Films that contain germanium: mean nearest-neighbour distance and surface energy

Each row is one of 9 films that contain germanium. The mean nearest-neighbour distance and surface energy come from calculations with PET-MAD-S 1.6. The program was UPET 0.3.1.

\begin{tabular}{lrrrr}
\hline
crystal & crystal structure & film & mean nearest-neighbour distance (Å) & surface energy (J/m²) \\
\hline
Ba3Ge2(100) & P4\_32\_12 & 6.2 Å & 3.05 & 0.5 \\
PtGe4(101) & P4/nbm & 3.8 Å & 2.50 & 0.5 \\
Si2GeSnC2(100) & I-4m2 & 3.5 Å & 1.95 & 0.9 \\
PdPtSiGe(010) & P2\_1/m & 5.4 Å & 2.42 & 1.3 \\
TiGe2(100) & Fddd & 3.8 Å & 2.51 & 1.4 \\
TiVSi3Ge(100) & C2 & 4.1 Å & 2.47 & 1.6 \\
WSiGe(001) & Cmcm & 9.3 Å & 2.56 & 1.7 \\
Ti2SiGe(010) & P2\_1/m & 7.3 Å & 2.50 & 1.8 \\
MoSiGe(010) & Fdd2 & 4.4 Å & 2.52 & 1.8 \\
\hline
\end{tabular}

Sorting by surface energy does not sort by mean nearest-neighbour distance. In this set they seem unrelated. For the 6 crystals that contain silicon, the surface energy averages 1.5 J/m². For all the others it averages 0.8 J/m².